## Computed distance to the site's neighbours, change in volume per atom and substitution energy across fluorine-doped crystals

Calculations with SevenNet-l3i5 in SevenNet gave the distance to the site's neighbours, change in volume per atom and substitution energy of 8 fluorine-doped crystals, which are listed here.

```
crystal  crystal structure                                                            defect  mean distance to neighbours (Å)  change in volume (%)  substitution energy (eV)
Sr2PdO3               Immm                                         F-doped, cell of 30 atoms                           2.3682                 1.017                    −1.507
ZrHfN2              P4/mmm  F-doped, +1% biaxial strain in the (001) plane, cell of 32 atoms                           2.3317                 0.163                    −0.119
Ta6CN2               P-31m                                         F-doped, cell of 27 atoms                           2.2858                 1.110                     1.348
Mg4ZnO5               R-3m                                         F-doped, cell of 40 atoms                           2.2712                 1.484                     0.783
MgO              rock salt                                         F-doped, cell of 32 atoms                           2.2301                 2.547                     1.682
Al2O3                 R-3c                                         F-doped, cell of 40 atoms                           2.0782                 1.412                     1.942
ReO3             ReO3 type                                         F-doped, cell of 32 atoms                           1.9993                 0.675                    −0.905
Li3PO4              Pmn2_1                                         F-doped, cell of 32 atoms                           1.8341                 2.745                     1.391
```

F-doped Al2O3 shows the highest substitution energy, 1.942 eV, while F-doped Sr2PdO3 shows the lowest substitution energy, −1.507 eV. Where the change in volume per atom is larger, the substitution energy is usually higher as well.

The tendency does not hold for F-doped Sr2PdO3 and F-doped ZrHfN2. Although F-doped Sr2PdO3 has the larger change in volume per atom, 1.017 % compared with 0.163 %, its substitution energy of −1.507 eV is lower than the −0.119 eV of F-doped ZrHfN2. One more deviation occurs between F-doped Li3PO4 and F-doped Al2O3. Despite the larger change in volume per atom of F-doped Li3PO4 (2.745 %, compared with 1.412 % for F-doped Al2O3), its substitution energy is lower: 1.391 eV against 1.942 eV. The defect energies refer to neutral defects and to exchange of atoms with the pure elements.